### Comparison of maximum gap near the Fermi level and maximum atomic spin moment across point defects in crystals that contain nitrogen

Calculations with PBEsol in CP2K gave the maximum gap near the Fermi level and maximum atomic spin moment of the 15 point defects in crystals that contain nitrogen shown below. The crystal structures were relaxed beforehand with PBE.

```
crystal      crystal structure                                      defect  max. gap near the Fermi level (eV)  max. spin moment of an atom (μB)
Si2N2O                  Cmc2_1                 N vacancy, cell of 39 atoms                               1.710                             0.399
Ge3Sn3N8                   P-6            H interstitial, cell of 29 atoms                               0.481                             0.856
SiGeN2O                   P2_1                  Sb-doped, cell of 30 atoms                               1.350                             0.436
Si5GeN8                    I-4                   O-doped, cell of 28 atoms                               1.467                             0.699
YAl3N4                    P3m1                   C-doped, cell of 32 atoms                               1.566                             0.568
TaNbAl2N4O2                 P1                                     6.25% C                               1.353                             0.727
Al5GaN6                     Cm   N vacancy (site 6 of 6), cell of 35 atoms                               2.377                             0.264
YAl2InN4                 P-42m                 Y vacancy, cell of 31 atoms                               0.420                             0.649
MgSiN2                  Pna2_1                Mg vacancy, cell of 31 atoms                               3.226                             0.466
SiGeSnN4                    Pm  Sn vacancy (site 1 of 2), cell of 27 atoms                               0.546                             0.869
Si3N4                     P31c                  Bi-doped, cell of 28 atoms                               1.850                             0.292
Si3Ge3N8                    C2                  Al-doped, cell of 28 atoms                               2.477                             0.116
AlGaIn2N4                   Pm                Ga vacancy, cell of 31 atoms                               0.412                             0.718
Ge3N4                    I-43d                Ge vacancy, cell of 27 atoms                               0.639                             0.775
TaNO                    P2_1/c                   C-doped, cell of 24 atoms                               1.128                             0.426
```

The largest maximum gap near the Fermi level in the table belongs to the Mg vacancy in MgSiN2 (3.226 eV), the smallest to the Ga vacancy in AlGaIn2N4 (0.412 eV). Where the maximum gap near the Fermi level is larger, the maximum atomic spin moment is mostly smaller.

The trend does not hold for O-doped Si5GeN8 against C-doped TaNO. Although O-doped Si5GeN8 has a larger maximum gap near the Fermi level, 1.467 eV compared with 1.128 eV, its maximum atomic spin moment of 0.699 μB is larger than the 0.426 μB of C-doped TaNO. A further exception is TaNbAl2N4O2 with 6.25% C, which has a larger maximum gap near the Fermi level than the Y vacancy in YAl2InN4 (1.353 eV against 0.420 eV), yet its maximum atomic spin moment is larger: 0.727 μB against 0.649 μB. Crystals that contain silicon, 7 in number, show a mean maximum gap near the Fermi level of 1.804 eV, while the others show 1.047 eV.